### Calculated band gap, Poisson's ratio and density of crystals that contain zirconium

Here we give the band gap, Poisson's ratio and density of 16 crystals that contain zirconium. The values come from r2SCAN+rVV10 calculations in the unnamed code. The mean atomic mass is not a calculated result. It follows from the formula.

```
crystal	band gap (eV)	mean atomic mass (u)	Poisson's ratio	density (g/cm³)
ZrTiSnPbO6 (R3m)	2.3	56.10	0.344	6.96
ZrZnF6 (Fm-3m)	6.8	33.82	0.337	3.47
ZrNiF6 (Fm-3m)	3.4	32.99	0.319	3.45
ZrGePb2O6 (Amm2)	3.0	67.42	0.308	8.28
ZrTe5 (Cmcm)	0.0	121.54	0.296	5.94
ZrMoS4 (P-6m2)	0.0	52.57	0.287	4.32
ZrGe3O8 (Cmmm)	2.7	36.43	0.278	5.97
CaZr2PbO6 (Cmmm)	3.4	52.57	0.269	6.42
ZrPtSe4 (P2/m)	0.3	100.36	0.262	7.09
ZrPdS4 (P2/m)	0.3	54.31	0.258	4.38
ZrSi3O8 (Cmmm)	3.5	25.29	0.255	4.68
SrCaZr2O6 (Cmmm)	3.8	40.61	0.248	5.00
Ba2ZrGeO6 (Amm2)	2.9	53.45	0.235	6.48
Zr2TiSnN4Cl4 (Fmm2)	1.7	45.57	0.221	4.01
ZrHf2TiS8 (P2/m)	0.8	62.71	0.218	4.79
ZrSe2 (CdI2 type)	0.6	83.06	0.217	5.38
```

No clear pattern connects the Poisson's ratio with the band gap in this table. The Poisson's ratio averages 0.307 over the 3 crystals that contain lead. Over the other crystals it averages 0.264. ZrTiSnPbO6 has the highest Poisson's ratio in the table, 0.344. ZrSe2 has the lowest, 0.217.